Listed here are the volume per atom, density, minimum optical phonon frequency and maximum zone-centre phonon frequency without LO shift of 11 crystals of four elements. Each value was computed with PET-OMAD-S+D3(BJ) in UPET.

| crystal | structure | volume per atom (Å³) | density (g/cm³) | min. optical phonon at Γ (cm⁻¹) | max. phonon at Γ, no LO shift (cm⁻¹) |
|---|---|---|---|---|---|
| ScSbTe2Se | P2_1/m | 26.99 | 6.163 | 46 | 255 |
| Ga4InSb3As2 | I-4m2 | 26.29 | 5.740 | 30 | 249 |
| AlInSbP | Pmm2 | 26.07 | 4.690 | 56 | 396 |
| Mg2Cd2TeS3 | R3m | 24.93 | 4.141 | 26 | 364 |
| MgZnCd2S4 | Cm | 22.09 | 4.160 | 44 | 363 |
| AlGaInP3 | Cm | 21.30 | 3.955 | 71 | 434 |
| ZrTiN2Cl2 | P2/m | 15.15 | 4.347 | 98 | 729 |
| BaCaTi2O6 | Fm-3m | 11.73 | 5.225 | -134 | 824 |
| Y2Sc3GaN6 | C2/m | 11.67 | 5.531 | -31 | 638 |
| GaBiSO6 | P312 | 11.07 | 6.779 | 96 | 742 |
| Be2GaN2Cl | P-6m2 | 9.64 | 4.343 | -178 | 737 |

The minimum optical phonon frequency does not follow the density in any clear way. Read negative values in the phonon table as imaginary frequencies. Any imaginary frequency marks the structure as unstable in this form.